### Minimum direct gap and volume per atom for a set of crystals of space group P3m1

Here we give the minimum direct gap and volume per atom of 6 crystals of space group P3m1. The values come from SOGGA calculations in VASP. Unlike the other columns, the mean atomic mass follows directly from the formula.

```
crystal      mean atomic mass (u)  minimum direct gap (eV)  volume per atom (Å³)
Zn3Se2S                        64                      1.4                21.111
Al3GaIn2P6                     47                      1.1                21.768
SrGaSiH                        47                      1.1                17.791
Al3GaIn2N6                     39                      0.7                12.149
Cd3Se2S                        88                      0.6                26.778
Al3GaIn2As6                    69                      0.3                24.343
```

As a rule, the volume per atom is larger where the mean atomic mass is higher. The rule does not always hold. Compare Zn3Se2S and Al3GaIn2P6: mean atomic mass 64 u and 47 u, volume per atom 21.111 Å³ and 21.768 Å³. Here the crystal with the higher mean atomic mass has the smaller volume per atom, against the trend.